This table reports calculated lattice parameter c, density, degree of spin polarisation near the Fermi level and maximum atomic spin moment for 7 crystals of the CdI2 type. All values come from rev-vdW-DF2 calculations performed in VASP.

| crystal | c (Å) | density (g/cm³) | degree of spin polarisation (%) | max. spin moment of an atom (μB) |
|---|---|---|---|---|
| FeCl2 | 5.82 | 3.464 | 100.00 | 3.50 |
| CrS2 | 5.30 | 3.838 | 85.85 | 2.30 |
| CrBr2 | 6.08 | 4.661 | 100.00 | 3.66 |
| FeBr2 | 6.21 | 4.930 | 100.00 | 3.45 |
| FeI2 | 6.71 | 5.639 | 96.89 | 3.36 |
| CrSe2 | 5.64 | 5.874 | 71.04 | 2.48 |
| VTe2 | 6.55 | 6.849 | 6.48 | 0.79 |

Of all entries, VTe2 has the highest density and FeCl2 the lowest density, at 6.849 g/cm³ and 3.464 g/cm³ respectively. On the whole, a higher degree of spin polarisation near the Fermi level is accompanied by a lower density. One departure from the trend concerns FeBr2 and CrS2. With 100.00 % against 85.85 %, FeBr2 has the higher degree of spin polarisation near the Fermi level, but its density (4.930 g/cm³) is higher than that of CrS2 (3.838 g/cm³). Moving down the group for the element that varies gives FeCl2 3.464 g/cm³, FeBr2 4.930 g/cm³, FeI2 5.639 g/cm³, with an increase in density at every step.